Outward shift of the neighbours and maximum shift of a host atom for a set of selenium vacancies

Below are calculated outward shift of the neighbours and maximum shift of a host atom for 13 selenium vacancies. The calculations used SevenNet-0+D3(BJ) and ran in SevenNet.

```
crystal      crystal structure                                                                                defect  mean outward shift of neighbours (Å)  max. shift of a host atom (Å)
SnSe2                CdI2 type                                                          Se vacancy, cell of 26 atoms                                  0.24                            0.2
PtSeS                     P3m1                                            Se vacancy (site 2 of 2), cell of 23 atoms                                  0.10                            0.1
W3MoSe8                  P-6m2                                            Se vacancy (site 1 of 4), cell of 35 atoms                                  0.00                            0.2
Mo2TeSe3                  P3m1  Se vacancy (site 3 of 3), −1.5% biaxial strain in the (0001) plane, cell of 23 atoms                                 −0.02                            0.1
Mo2TeSe2S                 P3m1                                            Se vacancy (site 2 of 2), cell of 23 atoms                                 −0.03                            0.1
W3MoSe5S3                 P3m1                                            Se vacancy (site 5 of 5), cell of 35 atoms                                 −0.05                            0.2
WMoSe4                   P-6m2                                           Se vacancy (next to 3 Mo), cell of 23 atoms                                 −0.05                            0.1
Ga2In2Se3S                P3m1    Se vacancy (site 1 of 3), +1% biaxial strain in the (0001) plane, cell of 31 atoms                                 −0.17                            0.2
Ga4SeS3                   Imm2                                                          Se vacancy, cell of 31 atoms                                 −0.19                            0.2
MgHgSe2                   P3m1                                  Se vacancy (next to 3 Hg and 1 Mg), cell of 35 atoms                                 −0.27                            1.3
Sb4Se3SI4                   Pm                                            Se vacancy (site 2 of 3), cell of 23 atoms                                 −0.34                            1.1
Ga2SeS                    P3m1                                            Se vacancy (site 1 of 4), cell of 47 atoms                                 −0.36                            0.4
MgCd4Te2Se3                 Cm                                           Se vacancy (next to 4 Cd), cell of 29 atoms                                 −0.50                            1.2
```

The outward shift of the neighbours ranges from −0.50 Å for the Se vacancy in MgCd4Te2Se3 up to 0.24 Å for the Se vacancy in SnSe2. There is a clear trend. A larger maximum shift of a host atom tends to come with a smaller outward shift of the neighbours. A few crystals may break it. The Se vacancy in SnSe2 and the Se vacancy in WMoSe4 go against the trend. The maximum shift of a host atom is 0.2 Å for the Se vacancy in SnSe2 and 0.1 Å for the Se vacancy in WMoSe4. But the outward shift of the neighbours is 0.24 Å for the Se vacancy in SnSe2 and −0.05 Å for the Se vacancy in WMoSe4, so it is larger for the Se vacancy in SnSe2.